Here we look at 18 crystals of two elements. The table shows their density of states near the Fermi level, Fermi velocity and density. We calculated these values with LDA, using SIESTA. Note the mean atomic mass in the table. It depends only on the formula and is not a calculation result. Volumes from LDA tend to be a little too small. As a result, the densities come out a little too high.

```
crystal,structure,mean atomic mass (u),DOS within 0.2 eV of the Fermi level (states/eV per atom),mean Fermi velocity (×10⁵ m/s),density (g/cm³)
Ga2Pb,CdI2 type,115.55,0.38,13.418,8.525
AlPd,CsCl type,66.70,0.31,9.991,8.046
MgSn,rock salt,71.51,0.59,9.944,4.674
PtSi,zinc blende,111.58,0.39,9.729,9.715
CuSe,P4_2/mmc,71.26,0.33,7.655,5.876
AlAs,rock salt,50.95,0.39,7.496,4.704
TaIr3,Cu3Au type,189.40,0.36,6.342,21.942
Nb3Mo,Fm-3m,93.67,1.00,6.088,9.369
RuMo,WC type,98.51,0.88,5.221,11.586
TaAl,R-3m,103.97,0.60,5.097,10.492
VRh,P4/mmm,76.93,1.05,4.572,9.871
TiPd2,Immm,86.90,0.54,3.939,9.999
ZrPt3,Cu3Au type,169.12,0.16,3.884,17.911
NbC,WC type,52.46,0.80,3.759,7.758
MoTe2,CdI2 type,117.05,0.37,3.454,7.879
YZn,R-3m,77.14,1.20,3.242,5.601
NiAu,R-3m,127.83,1.30,2.838,15.452
VGa,Cmcm,60.33,0.55,2.792,7.455
```

Now compare the mean atomic mass with the density. Crystals with a higher mean atomic mass mostly have a higher density as well. This is a tendency, not a strict rule. Be careful with this trend. For MoTe2, the mean atomic mass is 117.05 u and the density is 7.879 g/cm³. For TiPd2, the mean atomic mass is 86.90 u and the density is 9.999 g/cm³. Here the higher mean atomic mass comes with a density that is lower. Compare MoTe2 with TiPd2. The crystal MoTe2 has heavier atoms. Yet MoTe2 is less dense. This is because its atoms take up more room, at 24.7 Å³ compared with 14.4 Å³. Since density is mean atomic mass divided by volume per atom, this fully explains the result. Which crystal has the highest density? The answer is TaIr3, with 21.942 g/cm³. The lowest density is found for MgSn, with 4.674 g/cm³.